### Calculated values of work function, mean nearest-neighbour distance and band gap for films that contain phosphorus

For 14 films that contain phosphorus, I calculated the work function, mean nearest-neighbour distance and band gap with PBE as implemented in Quantum ESPRESSO. The results are collected in the following table.

| crystal | crystal structure | film | work function (eV) | mean nearest-neighbour distance (Å) | band gap (eV) |
|---|---|---|---|---|---|
| B3PN2(010) | Cm | 8.0 Å | 5.7 | 1.483 | 0.0 |
| MnP(001) | Pnma | 8.8 Å | 4.9 | 2.274 | 0.0 |
| WP2(010) | Cmc2_1 | 11.2 Å | 4.9 | 2.291 | 0.0 |
| MnPBr(100) | Pca2_1 | 8.8 Å | 5.8 | 2.297 | 0.0 |
| Ni2Ir4P3(111) | – | 10 Å, Ni at the surface | 4.4 | 2.365 | 0.0 |
| Ir2P(111) | – | 10 Å, Ir at the surface | 5.0 | 2.391 | 0.0 |
| WP(100) | Pnma | 11.5 Å | 4.9 | 2.461 | 0.0 |
| TaNbP2(010) | Cm | 6.7 Å | 4.7 | 2.464 | 0.0 |
| Nb3Mn3As4P2(10-10) | – | 9 Å, P at the surface | 4.7 | 2.482 | 0.0 |
| BaGaCuP2(100) | I-4m2 | 5.9 Å | 3.7 | 2.500 | 0.0 |
| In6Sb2AsP2N(100) | – | 9 Å, N at the surface | 4.7 | 2.541 | 0.0 |
| CsFeMoP2(100) | I-4m2 | 7.9 Å | 3.5 | 2.573 | 0.0 |
| SnP(100) | I4mm | 5.8 Å | 4.8 | 2.601 | 0.0 |
| InP(001) | rock salt | 10.9 Å | 4.6 | 2.717 | 0.0 |

I obtain the largest mean nearest-neighbour distance for InP(001), with 2.717 Å, and the smallest for B3PN2(010), with 1.483 Å. As a rule, though with some exceptions, I find a smaller work function for crystals whose mean nearest-neighbour distance is larger. The tendency does not hold for SnP(100) and Ni2Ir4P3(111). The mean nearest-neighbour distance of SnP(100) is larger (2.601 Å, against 2.365 Å for Ni2Ir4P3(111)). Its work function is larger (4.8 eV, against 4.4 eV). WP(100) and BaGaCuP2(100) have nearly the same mean nearest-neighbour distance (2.461 Å and 2.500 Å), but clearly different work functions (4.9 eV and 3.7 eV).